For 8 sheets that contain vanadium, the maximum atomic spin moment and density of states near the Fermi level were obtained from LDA (VWN) calculations carried out in FLEUR, and the results are compiled below. The geometries used here were obtained from an earlier relaxation with PBE+D3(BJ).

\begin{tabular}{lrrr}
\hline
crystal & form & max. spin moment of an atom (μB) & DOS within 0.2 eV of the Fermi level (states/eV per atom) \\
\hline
HfVS4 & 2 layers & 0.829 & 0.555 \\
HfVTe4 & 2 layers & 1.225 & 0.584 \\
TiVS4 & 2 layers & 0.000 & 0.595 \\
TaVTe4 & 2 layers & 0.802 & 0.696 \\
TiVTe4 & 2 layers & 0.802 & 0.706 \\
VSe2 & 4 layers & 0.000 & 0.771 \\
VTe2 & parallel, Te over a deeper Te & 0.000 & 0.837 \\
VAsBr & 2 layers & 0.000 & 1.029 \\
\hline
\end{tabular}

In most cases, the maximum atomic spin moment is smaller where the density of states near the Fermi level is higher. This tendency is not followed by TiVTe4 and TiVS4. Although the density of states near the Fermi level of TiVTe4 is higher (0.706 states/eV per atom against 0.595 states/eV per atom), its maximum atomic spin moment of 0.802 μB is larger than the 0.000 μB of TiVS4.